Below you'll find the formation energy and maximum atomic spin moment of 6 crystals of four elements. Everything was calculated in CP2K at the PBEsol level. The mean atomic mass follows directly from the chemical formula, so no calculation was needed for it.

```
crystal     structure  mean atomic mass (u)  formation energy (eV/atom)  max. spin moment of an atom (μB)
Ta2NbVO8         Cmm2                 52.81                       -2.73                              2.44
ZrRuPb2O6         R3m                 70.27                       -1.80                              1.40
ScCr2CuSe6         R3                 68.63                       -0.69                              3.00
Al5CoNi3Cu       P4mm                 43.35                       -0.56                              0.43
LaV2BiO6          R32                 54.58                       -2.33                              1.94
LaFe2BiO6      P4/mmm                 55.56                       -1.77                              2.66
```

Sorting by formation energy doesn't put maximum atomic spin moment in any recognisable order here. ZrRuPb2O6 and LaFe2BiO6 have nearly the same formation energy, -1.80 eV/atom and -1.77 eV/atom, but their maximum atomic spin moment differs clearly: 1.40 μB against 2.66 μB. The highest formation energy in the table belongs to Al5CoNi3Cu, at -0.56 eV/atom, and the lowest to Ta2NbVO8, at -2.73 eV/atom.